Single layers compared by minimum direct gap, effective electron mass, ionisation energy and electron affinity

This table covers 10 single layers. It shows minimum direct gap, effective electron mass, ionisation energy and electron affinity. Each value is an r2SCAN result from VASP.

| crystal | minimum direct gap (eV) | electron mass (mₑ) | ionisation energy (eV) | electron affinity (eV) |
|---|---|---|---|---|
| GaIn5Te6 | 1.79 | 0.2 | 5.596 | 3.86 |
| GaN | 2.89 | 0.3 | 5.535 | 2.83 |
| SnO2 | 3.98 | 0.3 | 8.731 | 5.35 |
| HgI2 | 2.21 | 0.5 | 6.474 | 4.26 |
| CdCl2 | 4.65 | 0.5 | 8.389 | 3.74 |
| BiI3 | 3.06 | 0.5 | 6.815 | 3.89 |
| ZnH2O2 | 2.90 | 0.6 | 4.028 | 1.12 |
| InBr3 | 3.60 | 0.7 | 7.684 | 4.12 |
| RbF | 5.62 | 0.8 | 5.903 | 0.37 |
| YCl3 | 5.65 | 2.0 | 8.762 | 3.12 |

Effective electron mass spans from 0.2 mₑ for GaIn5Te6 to 2.0 mₑ for YCl3. So YCl3 has the largest effective electron mass and GaIn5Te6 the smallest effective electron mass. Look at effective electron mass and minimum direct gap side by side. A larger effective electron mass usually comes with a larger minimum direct gap. One exception is ZnH2O2 compared with SnO2. The effective electron mass of ZnH2O2 is larger (0.6 mₑ against 0.3 mₑ). Its minimum direct gap, 2.90 eV, is still smaller than the 3.98 eV of SnO2.